For each of 17 crystals of space group Amm2, the table gives the Poisson's ratio, volume per atom and Debye temperature as calculated with PET-OMat-S in UPET 0.3.1.

```
crystal,Poisson's ratio,volume per atom (Å³),elastic Debye temperature (K)
Nb2VCN2,0.227,10.496,793.79
ScNbSi2,0.345,17.035,369.80
ThLa2Cd3Ir3,0.357,23.239,191.73
Co3Ir3W2,0.276,13.381,420.08
SrTiZnNi2,0.327,18.844,238.23
Cu4Hg2GeSnS8,0.334,21.142,253.72
FeCo3Ni4B4,0.310,8.697,596.47
TaWSi2Ge2,0.194,15.049,471.19
Ti3VSi8,0.225,14.049,642.71
TiNb2CN2,0.241,10.904,727.59
TaWMo2P4,0.234,14.887,505.45
Ag2HgSnSe2S2,0.354,27.154,176.96
Ti6BC3,0.211,10.911,765.53
NbWMoC3,0.244,10.886,659.21
W3MoSi7Ge,0.202,13.864,559.12
TiNbAl3RhRu4,0.286,14.389,473.74
ZrTa5NiGe2,0.310,17.181,318.57
```

In this set, Ag2HgSnSe2S2 has the largest volume per atom and FeCo3Ni4B4 the smallest volume per atom, with values of 27.154 Å³ and 8.697 Å³. The volume per atom and the Debye temperature tend to move in opposite directions in this set. Against this trend, Ti6BC3 has a Debye temperature of 765.53 K, which is higher than the 596.47 K of FeCo3Ni4B4, although its volume per atom of 10.911 Å³ is larger than the 8.697 Å³ of FeCo3Ni4B4. Averaged over the 4 crystals that contain carbon, the volume per atom is 10.799 Å³. For the rest it is 16.839 Å³.